Calculated minimum direct gap and volume per atom of crystals that contain tellurium

The table gives the minimum direct gap and volume per atom of 9 crystals that contain tellurium, all of which I computed at the r2SCAN level using VASP 6.6.1.

```
crystal     structure  minimum direct gap (eV)  volume per atom (Å³)
SiGeSnTe6          Cc                      0.7                  34.4
Zn3Cd3Te5S       P3m1                      0.9                  30.2
MgTe         wurtzite                      3.2                  33.7
Mg5HgTe6           Cm                      2.1                  34.0
Mg4TeSeS2          Cm                      2.6                  25.9
ZnCd2Te2Se       Imm2                      1.0                  30.8
Rb2Cu2TeSe       P4mm                      0.8                  27.2
Mg3CdTeS3        P3m1                      1.5                  25.8
Mg4Te2SeS        C2/m                      1.0                  22.5
```

MgTe shows the largest minimum direct gap in the table, 3.2 eV, while SiGeSnTe6 shows the smallest, 0.7 eV. The volume per atom does not follow the minimum direct gap in any clear way here. I find a mean minimum direct gap of 2.1 eV for the 5 crystals that contain magnesium, and of 0.8 eV for all others. The calculations say nothing about whether each of these crystals can be produced, and some have so far only been described on paper.